Results: band gap, effective electron mass, formation energy and effective hole mass for crystals of four elements

I ran PBEsol calculations in VASP for 8 crystals of four elements and collected their band gap, effective electron mass, formation energy and effective hole mass in the table below.

| crystal | band gap (eV) | electron mass (mₑ) | formation energy (eV/atom) | hole mass (mₑ) |
|---|---|---|---|---|
| Al3Ga2As2P3 (R3m) | 1.2 | 0.343 | -0.448 | 0.23 |
| CaTiSb2S6 (R3) | 0.7 | 1.469 | -0.915 | 0.55 |
| La2ScAlSe6 (P4/mmm) | 0.4 | 0.355 | -1.332 | 0.38 |
| LaSc2S4I (P4/mmm) | 0.7 | 0.760 | -1.810 | 0.61 |
| Sc2TiN2O2 (P-6m2) | 0.4 | 0.729 | -2.279 | 0.41 |
| ScTaSn2O6 (Fm-3m) | 1.8 | 0.242 | -2.336 | 0.37 |
| YNbPb2O6 (Amm2) | 2.7 | 0.436 | -2.355 | 0.68 |
| CsLuTi2O6 (Amm2) | 2.4 | 1.821 | -2.956 | 1.52 |

- On the whole, the effective hole mass is larger where the effective electron mass is larger.
- An exception is CaTiSb2S6: its effective electron mass is larger than that of YNbPb2O6 (1.469 mₑ against 0.436 mₑ), yet its effective hole mass is smaller (0.55 mₑ against 0.68 mₑ).
- Among the entries, 3 crystals contain titanium. Their mean effective electron mass is 1.340 mₑ, while the others average 0.427 mₑ.